# Calculated density and volume per atom for crystals that contain nickel

This table holds density and volume per atom for 13 crystals that contain nickel. The values come from MACE-MPA-0 calculations in MACE. The mean atomic mass is not a calculated result but follows from the formula.

| crystal | structure | density (g/cm³) | mean atomic mass (u) | volume per atom (Å³) |
|---|---|---|---|---|
| ZnInNiBi | P3m1 | 8.88 | 112 | 20.9 |
| Ni2CuTe4 | spinel | 7.17 | 99 | 22.9 |
| NiPtSiGe | P4mm | 10.47 | 89 | 14.1 |
| NiPt3Si4Ge4 | P4/mmm | 8.57 | 87 | 16.9 |
| NiPd5SiGe2 | Pm | 9.49 | 85 | 14.9 |
| Fe2Co2NiPt | Amm2 | 10.94 | 81 | 12.2 |
| CoNiPd2Ge2 | P-6m2 | 9.81 | 79 | 13.4 |
| Ni6SiGeSn | P-6 | 8.26 | 64 | 12.8 |
| TiNi4As2 | P4_2/mnm | 7.83 | 62 | 13.1 |
| BaHfAl6Ni4 | P6/mmm | 6.06 | 59 | 16.3 |
| LuNi2B2C | I4/mmm | 8.58 | 54 | 10.5 |
| VAlNi2 | Heusler | 6.68 | 49 | 12.1 |
| NiC | rock salt | 7.01 | 35 | 8.4 |

The mean atomic mass tends to be higher where the volume per atom is larger. BaHfAl6Ni4 runs against this: its volume per atom is larger than that of Fe2Co2NiPt (16.3 Å³ against 12.2 Å³), but its mean atomic mass is lower (59 u against 81 u).